Calculated Fermi velocity and density of states near the Fermi level of crystals that contain gold

For 9 crystals that contain gold, we collect here the Fermi velocity and density of states near the Fermi level as calculated with AM05 using Quantum ESPRESSO. The geometries were taken from an earlier relaxation carried out with r2SCAN. The mean atomic mass is not a calculated result but follows directly from the chemical formula.

| crystal | mean atomic mass (u) | mean Fermi velocity (×10⁵ m/s) | DOS within 0.2 eV of the Fermi level (states/eV per atom) |
|---|---|---|---|
| CuAuO2 (R-3m) | 73.13 | 3.3 | 0.480 |
| GaAuTeSe (P4mm) | 118.32 | 6.8 | 0.461 |
| TiAu (P4/nmm) | 122.42 | 4.0 | 0.523 |
| ZrAu (P4/nmm) | 144.10 | 4.7 | 0.540 |
| AuSn (P2_1/m) | 157.84 | 10.1 | 0.410 |
| AuSn (NiAs type) | 157.84 | 11.4 | 0.327 |
| AuSn (Cmcm) | 157.84 | 10.4 | 0.445 |
| AuSn (CsCl type) | 157.84 | 12.2 | 0.428 |
| TaAu (P4/nmm) | 188.96 | 2.9 | 1.021 |

The highest Fermi velocity in the table belongs to AuSn (CsCl type) (12.2 ×10⁵ m/s), and the lowest to TaAu (2.9 ×10⁵ m/s). Broadly, crystals with a higher density of states near the Fermi level tend to have a lower Fermi velocity.

ZrAu does not fit this tendency: its density of states near the Fermi level is higher than that of CuAuO2 (0.540 states/eV per atom against 0.480 states/eV per atom), yet its Fermi velocity is higher (4.7 ×10⁵ m/s against 3.3 ×10⁵ m/s). The 4 crystals that contain tin have a mean Fermi velocity of 11.0 ×10⁵ m/s, compared with 4.3 ×10⁵ m/s for the rest.